Density, formation energy and mean nearest-neighbour distance across crystals of space group C2/m

For this table we took 14 crystals of space group C2/m and ran r2SCAN calculations in the unnamed code to get their density, formation energy and mean nearest-neighbour distance. Mean atomic mass was taken straight from the formula rather than from the calculations. We should keep in mind that calculations of this kind do not settle whether all of these crystals can be made. Some are known only on paper.

| crystal | mean atomic mass (u) | density (g/cm³) | formation energy (eV/atom) | mean nearest-neighbour distance (Å) |
|---|---|---|---|---|
| Ba2SrCaCu4Bi4 | 124.4 | 7.26 | -0.638 | 2.94 |
| NbW4Mo | 154.0 | 15.84 | -0.053 | 2.75 |
| Ti2SiGe | 49.1 | 5.37 | -0.509 | 2.61 |
| WSiGe | 94.9 | 11.07 | -0.076 | 2.61 |
| Si4Sn | 46.2 | 3.38 | 0.090 | 2.39 |
| GaWS4 | 63.6 | 5.48 | -0.590 | 2.33 |
| Zr3Ti2NbN6 | 45.5 | 6.83 | -1.758 | 2.19 |
| Mg5Zn2O7 | 26.0 | 4.59 | -2.564 | 2.09 |
| Cs2NbW2SbO12 | 57.8 | 6.22 | -2.374 | 2.06 |
| MgBi2O6 | 59.8 | 7.27 | -1.197 | 2.02 |
| AlBP2 | 24.9 | 2.63 | -0.274 | 2.02 |
| Y2Hf2O7 | 58.8 | 6.04 | -3.752 | 2.01 |
| MgNb2O6 | 34.0 | 4.56 | -2.921 | 1.87 |
| Sc2Ge2O7 | 31.6 | 4.20 | -2.768 | 1.80 |

For density, the range ran from 2.63 g/cm³ for AlBP2 up to 15.84 g/cm³ for NbW4Mo. On the whole, mean atomic mass and density moved together here. Where the mean atomic mass was higher, the density was mostly higher. An exception we marked was Si4Sn. Its mean atomic mass of 46.2 u was higher than the 26.0 u of Mg5Zn2O7, but its density of 3.38 g/cm³ came out lower than the 4.59 g/cm³ of Mg5Zn2O7. Although Si4Sn had the heavier atoms, it was the less dense of the two. Its volume per atom was 22.697 Å³, while that of Mg5Zn2O7 was 9.416 Å³, and that accounted for the difference. Another case like that was GaWS4 versus Zr3Ti2NbN6. The mean atomic mass of GaWS4 came out at 63.6 u and that of Zr3Ti2NbN6 at 45.5 u, so GaWS4 was ahead there, but the density of GaWS4 was lower at 5.48 g/cm³, compared with 6.83 g/cm³ for Zr3Ti2NbN6. Even with heavier atoms, GaWS4 ended up less dense than Zr3Ti2NbN6, since its volume per atom was 19.296 Å³ and that of Zr3Ti2NbN6 was only 11.066 Å³.